For 15 crystals that contain aluminium, the table gives the volume per atom and band gap. These are calculated values, obtained with PBE+D3(BJ) in GPAW 26.7.0.

```
crystal                volume per atom (Å³)  band gap (eV)
LuAlO3 (P6_3/mmc)                      11.5           3.47
AlB2As3 (P-6m2)                        17.6           0.00
VAlSe4 (P2/m)                          20.2           0.00
Al2AsP (P-4m2)                         21.5           1.21
AlB5Sb6 (P-62m)                        22.7           0.00
Al4Ga2SbAs4P (C222)                    23.4           1.11
AlBiS3 (P3m1)                          23.6           1.50
Na2Al2Se3S (P3m1)                      24.3           0.00
Al5Ga3Te2Se3S3 (P3m1)                  24.7           0.58
Al3SbAs2 (P3m1)                        24.8           0.78
ZnAl2P2I2 (Fmm2)                       26.6           0.75
Al2Sb4As3P3 (P3m1)                     27.5           0.00
AlIn3Bi2Sb2 (Fmm2)                     27.6           0.00
Al4Ga2In2Te3Se5 (Pm)                   27.8           0.79
AlIn3TeSe3 (P3m1)                      29.0           0.19
```

The band gap does not appear to depend in any clear way on the volume per atom for these crystals.